**Density and lattice parameter a in a set of crystals of space group P2_12_12**

The table lists the density and lattice parameter a of 6 crystals of space group P2_12_12, calculated with rigid-ion Morse in LAMMPS.

\begin{tabular}{lrr}
\hline
crystal & density (g/cm³) & a (Å) \\
\hline
ZrGeO4 & 5.743 & 4.6244 \\
SiGeO4 & 5.146 & 4.3305 \\
GeSnO4 & 6.697 & 4.5719 \\
SnSiO4 & 5.785 & 4.4943 \\
ZrTiO4 & 4.878 & 4.7058 \\
ZrSiO4 & 4.815 & 4.5632 \\
\hline
\end{tabular}

The lattice parameter a ranges from 4.3305 Å for SiGeO4 to 4.7058 Å for ZrTiO4. Comparing the lattice parameter a with the density across the table reveals no clear pattern. For the 3 crystals that contain silicon, the mean lattice parameter a comes to 4.4627 Å. The remaining crystals have a mean of 4.6340 Å. A similar lattice parameter a does not mean a similar density here: GeSnO4 and ZrSiO4 have 4.5719 Å and 4.5632 Å, but 6.697 g/cm³ and 4.815 g/cm³.